For 16 point defects in crystals that contain sulfur, the defect formation energy and maximum shift of a host atom were computed with PBEsol. The program used was VASP 6.6.1. The table summarises the results.

| crystal | crystal structure | defect | defect formation energy (eV) | max. shift of a host atom (Å) |
|---|---|---|---|---|
| TiSn3S8 | R-3m | Ti interstitial, cell of 25 atoms | -2.495 | 0.28 |
| AlTlSeS | R3m | Se-on-S antisite, cell of 28 atoms | 0.248 | 0.11 |
| Ba3SnS5 | I4/mcm | Ba vacancy (8-fold site), cell of 35 atoms | 6.010 | 0.25 |
| Cd4TeSeS2 | Pm | Se-on-Te antisite, cell of 32 atoms | -0.536 | 0.14 |
| MgZn2CdS4 | P3m1 | Mg-on-S antisite (next to 1 Mg and 3 Zn), cell of 32 atoms | 4.467 | 0.68 |
| ZnIn2S4 | spinel | Zn-on-In antisite, cell of 28 atoms | 1.289 | 0.10 |
| Cd3Se2S | P-3m1 | Se-on-S antisite, cell of 24 atoms | 0.140 | 0.05 |
| AgSbS2 | C2/c | Ag-on-S antisite (next to 2 Ag and 1 Sb), cell of 32 atoms | 2.157 | 0.76 |
| MgZn2S3 | P3m1 | S interstitial, cell of 25 atoms | 1.722 | 0.94 |
| MnS | R-3m | O interstitial, cell of 29 atoms | -0.867 | 0.68 |
| KPt2S3 | R-3m | Pt interstitial, cell of 25 atoms | 0.946 | 0.42 |
| Zn3CdHgS5 | R3m | Zn vacancy (site 1 of 3), cell of 29 atoms | 3.930 | 0.29 |
| Ge2SnSe2S | P3m1 | Sn-on-Ge antisite (next to 3 S and 3 Se), cell of 24 atoms | -0.307 | 0.11 |
| ZnGa2S4 | I-4 | Zn vacancy, cell of 34 atoms | 4.053 | 0.13 |
| Zn2TeS | R3m | Zn-on-Te antisite, cell of 28 atoms | 2.635 | 0.46 |
| Mg2ZnCdS4 | R3m | S vacancy (next to 3 Mg and 1 Zn), cell of 31 atoms | 3.900 | 0.52 |

The maximum shift of a host atom ranges from 0.05 Å for the Se-on-S antisite in Cd3Se2S to 0.94 Å for the S interstitial in MgZn2S3. For the crystals listed, defect formation energy and maximum shift of a host atom appear to be unrelated. Averaged over the 3 crystals that contain magnesium, the maximum shift of a host atom comes to 0.71 Å, compared with 0.29 Å for the others.

The defect energies below are for neutral defects, with atoms exchanged with the pure elements.